### Computed values of density, density of states near the Fermi level and formation energy for crystals of space group R3m that contain carbon

Calculations with r2SCAN in VASP yield the density, density of states near the Fermi level and formation energy of 15 crystals of space group R3m that contain carbon, which the table collects. Unlike the other columns, the mean atomic mass is taken from the formula, not from the calculations.

```
crystal     density (g/cm³)  mean atomic mass (u)  DOS within 0.2 eV of the Fermi level (states/eV per atom)  formation energy (eV/atom)
ZrHf2AsC               10.0                   107                                                       0.47                     -0.7648
HfWSiC                 11.7                   101                                                       0.23                     -0.3246
ZrTaSiC                 8.6                    78                                                       0.65                     -0.5874
TiWSiC                  8.6                    68                                                       0.69                     -0.3501
Hf2Ti2CN3               9.8                    63                                                       0.35                     -1.7705
HfNb2CrC4               8.8                    58                                                       0.26                     -0.6151
HfNb2VC4                8.8                    58                                                       0.40                     -0.7581
NbMoCN                  8.2                    54                                                       0.37                     -0.5605
ScNbCS                  5.2                    45                                                       0.27                     -1.2472
Ti4WC2N3                7.4                    44                                                       0.40                     -1.3110
Ti3VWC5                 7.3                    44                                                       0.31                     -0.7635
Si5Ge2SnC2              4.1                    43                                                       0.21                      0.4681
Si2GeC                  3.7                    35                                                       0.06                      0.3773
NbSi4C5                 4.0                    27                                                       0.32                     -0.1634
Si7C                    2.5                    26                                                       0.04                      0.2220
```

As a tendency, the mean atomic mass is higher in those crystals whose density is higher. Hf2Ti2CN3 and ZrTaSiC depart from this pattern. The density is higher for Hf2Ti2CN3 (9.8 g/cm³) than for ZrTaSiC (8.6 g/cm³), yet the mean atomic mass of Hf2Ti2CN3, at 63 u, is lower than the 78 u found for ZrTaSiC. Since density is mean atomic mass over volume per atom, ZrTaSiC can fall below Hf2Ti2CN3 in density despite its heavier atoms. Its atoms occupy more room, at 15.036 Å³ compared with 10.777 Å³. With 11.7 g/cm³, HfWSiC has the highest density of all, while the density of Si7C, 2.5 g/cm³, is the lowest in the table.